# Computed net spin moment per atom and density of states near the Fermi level for a set of crystals that contain cobalt

The table below lists the net spin moment per atom and density of states near the Fermi level of 11 crystals that contain cobalt, as calculated with AM05 in SIESTA. All structures were relaxed beforehand with PBEsol, and these geometries were kept for the present calculations.

| crystal | structure | net moment per atom (μB) | DOS within 0.2 eV of the Fermi level (states/eV per atom) |
|---|---|---|---|
| MnCoTe2 | Pmma | 0.64 | 0.9 |
| MnCoRhGe | F-43m | 1.25 | 0.3 |
| CoGe | CsCl type | 0.32 | 0.9 |
| Fe2Co | Fmmm | 2.23 | 0.8 |
| Co2WSi | Heusler | 0.18 | 1.4 |
| KScCo2O6 | P4/mmm | 0.23 | 0.6 |
| FeCoPd | P3m1 | 1.56 | 1.2 |
| CoPt | Pmma | 1.15 | 1.0 |
| Ti3Co3SiGe2 | P-62m | 0.00 | 0.8 |
| VCo2Si | Heusler | 0.58 | 1.3 |
| FeCo2Ni3 | P4mm | 1.27 | 1.1 |

No tendency linking the density of states near the Fermi level to the net spin moment per atom could be identified from these data. Calculations of this kind do not show whether all of these crystals can be made, and some of them exist only on paper.